For 10 point defects in crystals that contain barium, the table gives the maximum atomic spin moment and maximum gap near the Fermi level as calculated with PBEsol. The calculations were run in GPAW 26.7.0. The relaxation of the structures was done separately, with PBE, before these calculations.

| crystal | crystal structure | defect | max. spin moment of an atom (μB) | max. gap near the Fermi level (eV) |
|---|---|---|---|---|
| BaSeS | Cc | As-doped, cell of 24 atoms | 0.196 | 0.23 |
| BaFeF4 | Cmc2_1 | Cu-doped, cell of 24 atoms | 3.747 | 0.36 |
| BaSnO3 | cubic perovskite | V-doped, cell of 40 atoms | 0.843 | 1.06 |
| Ba2ZrTiO6 | P4mm | 16.7% N | 0.263 | 1.20 |
| Ba2HfTiO6 | Amm2 | 16.7% N | 0.271 | 1.65 |
| BaTiO3 | P4mm | Ti interstitial, −1% biaxial strain in the (001) plane, cell of 41 atoms | 0.937 | 2.00 |
| Ba2I2O | Ibam | 25% Se | 0.294 | 2.46 |
| BaIF | P4/nmm | Te-doped, cell of 24 atoms | 0.331 | 3.03 |
| BaBe3O4 | P-62c | Cl-doped, cell of 64 atoms | 0.030 | 3.42 |
| BaClF | P4/nmm | Te-doped, cell of 24 atoms | 0.343 | 3.52 |

The smallest maximum gap near the Fermi level belongs to As-doped BaSeS, at 0.23 eV. The largest belongs to Te-doped BaClF, at 3.52 eV. I don't see a clear connection between the maximum gap near the Fermi level and the maximum atomic spin moment in these results.